### Table: electron affinity, maximum atomic spin moment, ionisation energy and band gap of sheets that contain chromium

We ran HSE06 calculations in VASP for 6 sheets that contain chromium. The table gives the resulting electron affinity, maximum atomic spin moment, ionisation energy and band gap for each of them. All calculations start from structures relaxed beforehand with rev-vdW-DF2.

```
crystal          form  electron affinity (eV)  max. spin moment of an atom (μB)  ionisation energy (eV)  band gap (eV)
CrCl3        2 layers                     4.5                               3.0                    8.39          3.901
CrClO        2 layers                     4.2                               2.9                    7.55          3.322
CrBr3    single layer                     4.4                               3.1                    7.51          3.070
CrSBr        2 layers                     5.1                               3.1                    6.93          1.833
CrPS4        2 layers                     4.5                               3.1                    6.63          2.096
CrPSe4   single layer                     4.8                               3.1                    6.01          1.162
```

Looking at the band gap column, the values range from 1.162 eV for CrPSe4 up to 3.901 eV for CrCl3. In most cases, the crystal with the larger band gap also has the higher ionisation energy. An exception: CrPS4 has a band gap of 2.096 eV and CrSBr one of 1.833 eV, so the band gap of CrPS4 is larger. Even so, the ionisation energy of CrPS4 (6.63 eV) is lower than that of CrSBr (6.93 eV).